Below are the effective electron mass, density and formation energy of 10 crystals that contain selenium, all calculated with r2SCAN+D3(BJ) using the unnamed plane-wave code.

```
crystal,electron mass (mₑ),density (g/cm³),formation energy (eV/atom)
Al4Se3S (P3m1),0.5,3.243,-0.868
H2Se6C7 (P-1),2.2,3.601,0.455
Ge3SnSe2S6 (P1),0.5,3.746,-0.440
Zn4Cd4SeS7 (P3m1),0.2,4.690,-0.885
Zn2Al2Se5 (P-3m1),0.3,4.829,-0.803
HfSn2SeS5 (P3m1),0.5,5.181,-0.996
Zn2AlAgSe4 (I-42m),0.1,5.186,-0.761
PtSn2Se2S4 (C2/m),0.4,5.812,-0.555
Sb6Te4Se4S (Cm),0.2,5.984,-0.223
Bi3SbTe3Se3 (Cm),0.1,7.209,-0.307
```

The density and the effective electron mass tend to move in opposite directions in this set. PtSn2Se2S4 does not follow this: its density is higher than that of Zn4Cd4SeS7 (5.812 g/cm³ against 4.690 g/cm³), yet its effective electron mass is larger (0.4 mₑ against 0.2 mₑ).